Calculated effective electron mass, effective hole mass and band gap of crystals of three elements

Calculations with SCAN in GPAW 26.7.0 gave the effective electron mass, effective hole mass and band gap of 16 crystals of three elements. The table shows the results. Before these calculations, the structures were relaxed with a different method, PBEsol. The mean atomic mass is set by the formula of each crystal. The calculations do not affect it.

| crystal | structure | electron mass (mₑ) | mean atomic mass (u) | hole mass (mₑ) | band gap (eV) |
|---|---|---|---|---|---|
| LaScO3 | P3m1 | 1.003 | 46 | 2.0 | 4.003 |
| Y2Si2O7 | C2/m | 0.538 | 31 | 2.6 | 5.452 |
| AlGaO3 | R3c | 0.344 | 29 | 1.5 | 4.600 |
| Al3As2P | P3m1 | 0.321 | 44 | 0.3 | 1.665 |
| In2BP3 | I-4m2 | 0.320 | 56 | 0.2 | 0.499 |
| GaBP2 | P3m1 | 0.316 | 36 | 0.3 | 0.581 |
| SnSiO4 | P2_1/c | 0.308 | 35 | 1.5 | 2.809 |
| InB3P4 | I-42m | 0.298 | 34 | 0.3 | 0.835 |
| MgSb2O6 | P4_2/mnm | 0.293 | 40 | 1.5 | 1.942 |
| SnSiO4 | Cmmm | 0.289 | 35 | 1.4 | 2.864 |
| MgAs2O6 | P4_2/mnm | 0.288 | 30 | 1.6 | 1.141 |
| ZnSiN2 | P3m1 | 0.256 | 30 | 0.7 | 1.130 |
| Zn3BeS4 | P3m1 | 0.236 | 42 | 0.5 | 3.227 |
| MgZnSe2 | P3m1 | 0.158 | 62 | 0.4 | 2.184 |
| SrPb3Te4 | Pm-3m | 0.138 | 152 | 0.1 | 0.965 |
| Zn3CdO4 | P-43m | 0.124 | 47 | 0.4 | 0.658 |

There is a trend between the effective hole mass and the band gap. Crystals with a larger effective hole mass mostly show a larger band gap. MgAs2O6 and Zn3BeS4 break the pattern. The effective hole mass is 1.6 mₑ for MgAs2O6 and 0.5 mₑ for Zn3BeS4. The band gap is 1.141 eV for MgAs2O6 and 3.227 eV for Zn3BeS4, so that of MgAs2O6 is smaller. We can split the table in two. The 8 crystals that contain oxygen average 1.6 mₑ in effective hole mass. The others average 0.3 mₑ.